# Crystals of space group P3m1: calculated volumes per atom

Below, 12 crystals of space group P3m1 are listed together with their volumes per atom, which were obtained from r2SCAN calculations in the unnamed plane-wave code. The mean atomic mass is included for reference and follows from the formula rather than from the calculations.

| crystal | mean atomic mass (u) | volume per atom (Å³) |
|---|---|---|
| AlB2N3 | 15.10 | 7.383 |
| Al3Ga5N8 | 33.85 | 11.014 |
| ZrHfNb2N4 | 63.94 | 11.218 |
| Al5InAsN5 | 32.89 | 12.807 |
| TiCuAg | 73.09 | 15.364 |
| Li2BrCl | 32.31 | 22.694 |
| Ge3Sn | 84.15 | 25.819 |
| SiGe3Pb2 | 110.06 | 27.433 |
| Hg3Se2S | 131.96 | 28.389 |
| Hg6Te3Se2S | 148.03 | 31.905 |
| MgHgTe2 | 120.02 | 34.674 |
| Pb3Te2Se | 159.30 | 43.133 |

A tendency is seen for the mean atomic mass to rise with the volume per atom: a larger volume per atom mostly goes with a higher mean atomic mass. This tendency is not followed by Li2BrCl and ZrHfNb2N4. Although Li2BrCl has the larger volume per atom (22.694 Å³, compared with 11.218 Å³ for ZrHfNb2N4), its mean atomic mass of 32.31 u is lower than the 63.94 u of ZrHfNb2N4. The mean volume per atom is 36.571 Å³ for the 3 crystals that contain tellurium and 18.013 Å³ for all others.